# Effective hole mass and minimum direct gap computed for crystals of three elements

The effective hole mass and minimum direct gap given here for 13 crystals of three elements are results of LDA calculations carried out with CP2K. All structures had been relaxed with r2SCAN before the values were calculated. Values of the mean atomic mass derive from the formula rather than from the calculations.

| crystal | mean atomic mass (u) | hole mass (mₑ) | minimum direct gap (eV) |
|---|---|---|---|
| ScAlO3 (R3c) | 24 | 1.1 | 4.7 |
| Y7AlN8 (Cm) | 48 | 0.4 | 1.5 |
| InBO3 (R-3c) | 35 | 1.5 | 3.1 |
| Al2Ga3N5 (I-4m2) | 33 | 0.5 | 2.6 |
| ZrTiO4 (Pmmm) | 34 | 2.2 | 1.8 |
| Al5InP6 (C222) | 36 | 0.3 | 1.6 |
| Al7As5P2 (R3m) | 45 | 0.3 | 2.0 |
| Ga2In3P5 (C2) | 64 | 0.2 | 0.7 |
| TiGeO3 (Amm2) | 34 | 0.7 | 2.2 |
| ScB4N5 (R3m) | 16 | 0.8 | 2.0 |
| MgCr2O4 (I4_1/amd) | 27 | 2.3 | 1.2 |
| Ga5InP6 (P3m1) | 54 | 0.3 | 0.7 |
| Al5B2N7 (R3m) | 18 | 0.9 | 3.8 |

The largest effective hole mass in the table is found for MgCr2O4 (2.3 mₑ), the smallest for Ga2In3P5 (0.2 mₑ). Where the effective hole mass is larger, the mean atomic mass is usually lower. This does not hold for ZrTiO4 and ScB4N5. The effective hole mass of ZrTiO4 is larger, 2.2 mₑ against 0.8 mₑ, while its mean atomic mass is higher, 34 u against 16 u. For the 5 crystals that contain oxygen, the effective hole mass averages 1.6 mₑ. The remaining crystals average 0.5 mₑ.